For 20 crystals of space group P3m1, the table gives the volume per atom and density as calculated with PBE in the unnamed code. Mean atomic masses are taken from the formulas, not from the calculations.

```
crystal    mean atomic mass (u)  volume per atom (Å³)  density (g/cm³)
Al5GaP6                   32.54                  20.9             2.59
Al4B3P                    21.42                  12.1             2.93
TiAl5                     30.46                  16.6             3.05
Al3SiSe                   37.60                  20.3             3.08
SiC2                      17.37                   9.0             3.20
TiAl2N3                   23.98                  11.2             3.55
ZnBe4Se                   30.07                  14.0             3.57
ScAlN2                    24.99                  11.5             3.62
MgZn5S6                   45.30                  20.6             3.64
ZrAl3B3N                  27.33                  11.2             4.03
AlB2As3                   45.56                  16.9             4.49
ZnCdTeS4                  61.95                  22.8             4.50
Al2InSb3                  89.01                  32.1             4.60
Ga2InAs3                  79.84                  25.7             5.17
GaB3As4                   50.23                  16.0             5.20
Ga3AsN2                   52.02                  15.3             5.66
Zn3O                      53.03                  14.3             6.15
HfMoTe5                  130.35                  28.4             7.63
ScTl2PtN3                 98.69                  15.9            10.29
HfC                       95.25                  13.3            11.88
```

The crystals with a higher mean atomic mass mostly also have a higher density. Compared with TiAl2N3, Al5GaP6 has the higher mean atomic mass (32.54 u against 23.98 u), yet its density is lower, at 2.59 g/cm³ against 3.55 g/cm³. Al5GaP6 is less dense than TiAl2N3 despite its heavier atoms because they take up more room, 20.9 Å³ per atom against 11.2 Å³. The density ranges from 2.59 g/cm³ for Al5GaP6 to 11.88 g/cm³ for HfC.